Computed ionisation energy, band gap and electron affinity for films with (0001) faces

Listed below are the ionisation energy, band gap and electron affinity of 7 films with (0001) faces, as calculated with PBE+D3(BJ) using VASP 6.6.1. The geometries were not relaxed in these calculations but had been optimized earlier with PBE.

| crystal | crystal structure | film | ionisation energy (eV) | band gap (eV) | electron affinity (eV) |
|---|---|---|---|---|---|
| GeO2(0001) | P3_121 | 7.7 Å | 8.22 | 2.519 | 5.7 |
| SiO2(0001) | P3_221 | 7.4 Å | 8.45 | 3.423 | 5.0 |
| Al2O3(0001) | R-3c | 4.4 Å | 5.56 | 3.304 | 2.3 |
| Ge3N4(0001) | P6_3/m | 7.8 Å | 5.93 | 0.716 | 5.2 |
| Ga2O3(0001) | R-3c | 6.8 Å | 7.08 | 2.850 | 4.2 |
| InCu3O2(0001) | R-3m | 9.8 Å | 4.52 | 0.181 | 4.3 |
| Na3P(0001) | P6_3/mmc | 13.3 Å | 2.67 | 0.458 | 2.2 |

The band gaps and ionisation energies in the table are broadly correlated: crystals with a larger band gap mostly show a higher ionisation energy. One deviation from the trend is found when Al2O3(0001) is compared with GeO2(0001): with a larger band gap (3.304 eV against 2.519 eV), Al2O3(0001) nevertheless has an ionisation energy that is lower (5.56 eV against 8.22 eV). With 3.423 eV, SiO2(0001) has the largest band gap of all crystals in the table, whereas the band gap of InCu3O2(0001) is smallest, at 0.181 eV.